Values of effective electron mass and band gap in crystals of space group Imm2

The table below lists the effective electron mass and band gap of 7 crystals of space group Imm2, all calculated with PBE in GPAW.

\begin{tabular}{lrr}
\hline
crystal & electron mass (mₑ) & band gap (eV) \\
\hline
SnSiO4 & 0.7 & 2.656 \\
Li4NbBi2SbO12 & 0.7 & 0.443 \\
B3PN2 & 0.3 & 0.709 \\
Si2PbC3 & 0.3 & 0.803 \\
Zr3Hf3N8 & 0.3 & 0.759 \\
Mg3Se2S & 0.2 & 2.654 \\
Al4InSb5 & 0.1 & 0.797 \\
\hline
\end{tabular}

At the top end of the band gap values sits SnSiO4 with 2.656 eV. At the bottom end is Li4NbBi2SbO12 with 0.443 eV. We find no clear relation between the effective electron mass and the band gap in this table.